### Comparison of crystals of space group R3m by calculated volume per atom and density of states near the Fermi level

For 17 crystals of space group R3m, the volume per atom and density of states near the Fermi level were calculated with PBE using the unnamed plane-wave code, and the results are given in the table.

```
crystal,volume per atom (Å³),DOS within 0.2 eV of the Fermi level (states/eV per atom)
BaSiGe,28.8,0.254
Ga2SbP,25.3,0.047
ZnCuIN,18.0,0.856
Zr2Si3Sn2C3,17.5,0.536
Fe3GeSn,15.0,0.541
Ni2Pd2Pt3,14.4,1.606
InCuO2,14.3,0.400
TaNbSiC,14.2,0.683
Ag2HN,13.8,0.200
TiAlWC,13.7,0.606
Zr2Hf2N3,13.7,0.653
Ni2Pd2Rh3,13.7,1.665
Fe2Co3Pt3,13.3,1.038
MnGaInO4,12.5,0.097
TiTaNb2C3,12.3,0.519
HfTaCN,11.6,0.301
Cu2HN,10.0,0.183
```

The largest volume per atom in the table is found for BaSiGe (28.8 Å³), and the smallest volume per atom for Cu2HN (10.0 Å³). For the crystals considered here, volume per atom and density of states near the Fermi level vary largely independently of each other.

Averaged over the 3 crystals that contain silicon, the volume per atom is 20.2 Å³. For the other crystals, the average is 14.4 Å³. A similar volume per atom does not imply a similar density of states near the Fermi level, as shown by Ni2Pd2Pt3 (14.4 Å³, 1.606 states/eV per atom) and TaNbSiC (14.2 Å³, 0.683 states/eV per atom).